Volume per atom, Fermi velocity, density and density of states near the Fermi level of crystals of space group P-3m1 that contain nitrogen

For 6 crystals of space group P-3m1 that contain nitrogen, the volume per atom, Fermi velocity, density and density of states near the Fermi level were computed at the LDA level in CP2K and are listed here.

| crystal | volume per atom (Å³) | mean Fermi velocity (×10⁵ m/s) | density (g/cm³) | DOS within 0.2 eV of the Fermi level (states/eV per atom) |
|---|---|---|---|---|
| Ga2PN | 12.72 | 9.46 | 6.018 | 0.31 |
| Zr2CN | 12.02 | 4.96 | 7.200 | 0.33 |
| VMoN2 | 8.98 | 5.15 | 8.086 | 0.45 |
| In2PN | 16.24 | 7.17 | 7.021 | 0.38 |
| Al2PN | 11.35 | 10.37 | 3.620 | 0.28 |
| B2PN | 7.50 | 9.94 | 3.684 | 0.28 |

In most cases, the crystals with the higher density of states near the Fermi level also showed the higher density. In2PN and Zr2CN went against the tendency. The density of states near the Fermi level was higher for In2PN (0.38 states/eV per atom) than for Zr2CN (0.33 states/eV per atom), while the density of In2PN (7.021 g/cm³) was lower than that of Zr2CN (7.200 g/cm³).